# Results for point defects in crystals that contain molybdenum: change in volume per atom and distance to the site's neighbours

Below are calculated change in volume per atom and distance to the site's neighbours for 10 point defects in crystals that contain molybdenum. The values come from PET-OMAD-S calculations run in UPET.

| crystal | crystal structure | defect | change in volume (%) | mean distance to neighbours (Å) |
|---|---|---|---|---|
| MoN | P6_3mc | 12.5% O | 0.482 | 2.21 |
| Ta3Mo3N4 | P4mm | 5% O | 0.050 | 2.22 |
| WMo3N4 | P-6m2 | O-doped, cell of 32 atoms | 0.426 | 2.24 |
| MoC | NiAs type | Sn-doped, cell of 36 atoms | 1.527 | 2.29 |
| CsMo3Se3 | P6_3/m | Cl-doped, cell of 28 atoms | -0.022 | 2.60 |
| TaNbMo4P6 | Cm | Sb-doped, cell of 24 atoms | 3.015 | 2.64 |
| Mo3Si5Ge | Fmm2 | Al-doped, cell of 27 atoms | 0.576 | 2.65 |
| WMo2 | CdI2 type | 11.1% Cr | -0.964 | 2.68 |
| Mo | bcc | 12.5% W | 0.326 | 2.71 |
| Mo3Ge | Pm-3n | 4.17% W | 0.105 | 2.85 |

Sb-doped TaNbMo4P6 marks the upper end of the change in volume per atom range with 3.015 %, and WMo2 with 11.1% Cr the lower end with -0.964 %. In this set, knowing the change in volume per atom gives no useful indication of the distance to the site's neighbours.